What follows are calculated volume per atom and density for 10 crystals that contain mercury. I did the calculations in SevenNet 0.13.0 at the SevenNet-l3i5 level. Keep in mind that the mean atomic mass is not a computed result. It is fixed by the composition.

```
crystal	structure	volume per atom (Å³)	density (g/cm³)	mean atomic mass (u)
ZnCdHg2Te4	I-42m	34.80	6.498	136.17
CdHgTeSe	P3m1	33.63	6.413	129.89
SrHg	CsCl type	32.54	7.353	144.11
Zn2HgTe2Se	P3m1	29.93	6.153	110.92
HgTe	rock salt	29.13	9.354	164.09
Zn3CdHgSe5	Imm2	26.21	5.726	90.40
ZnHgS2	Cm	23.48	5.836	82.52
Rb2HgMoF6	Fm-3m	23.13	4.174	58.15
GaCuHg2S4	I-4	22.78	6.040	82.84
Co6HgSn	R-3m	13.10	10.665	84.11
```

- Where the density is higher, the mean atomic mass is mostly higher as well.
- Compare Co6HgSn with ZnCdHg2Te4. The density of Co6HgSn is 10.665 g/cm³, that of ZnCdHg2Te4 6.498 g/cm³, but the mean atomic mass of Co6HgSn, 84.11 u, is lower than that of ZnCdHg2Te4, 136.17 u.
- ZnCdHg2Te4 is less dense than Co6HgSn even though its atoms are heavier, because they take up more room: 34.80 Å³ per atom against 13.10 Å³.
- GaCuHg2S4 is another exception: its density is higher than that of Zn3CdHgSe5 (6.040 g/cm³ against 5.726 g/cm³), yet its mean atomic mass is lower (82.84 u against 90.40 u).
- I should explain why Zn3CdHgSe5 is less dense than GaCuHg2S4 when its atoms are heavier. Its volume per atom is 26.21 Å³, compared with 22.78 Å³ for GaCuHg2S4, and that outweighs the extra mass.
- The spread in density is set by Co6HgSn, at 10.665 g/cm³, and Rb2HgMoF6, at 4.174 g/cm³.